## Results for crystals that contain gadolinium: net spin moment per atom and formation energy

Listed are 11 crystals that contain gadolinium with their net spin moment per atom and formation energy, as calculated in VASP with PBE+U.

```
crystal    structure  net moment per atom (μB)  formation energy (eV/atom)
GdPt3Si       P4/nmm                      0.00                      -0.807
Gd2AgRuO6     P2_1/c                      0.00                      -2.478
Gd2Rh3Si5       Ibam                      0.00                      -0.954
Gd2Lu3Tl3   P6_3/mcm                      0.00                      -0.242
GdFe2BiO6     Pmc2_1                      0.00                      -2.252
GdCo9Ge4      I4/mcm                      0.02                      -0.253
LiGdPt6O8       Pm-3                      0.44                      -1.326
Gd2Ni4Si5       Cmcm                      1.33                      -0.630
GdBO3           C2/c                      1.40                      -3.495
BaGd2PdO5     P4/mbm                      1.56                      -3.025
Gd2Co2Pb      P4/mbm                      2.51                      -0.205
```

In this set, formation energy and net spin moment per atom appeared unrelated.

It remains open from these calculations whether all the crystals can be made. Several are only hypothetical.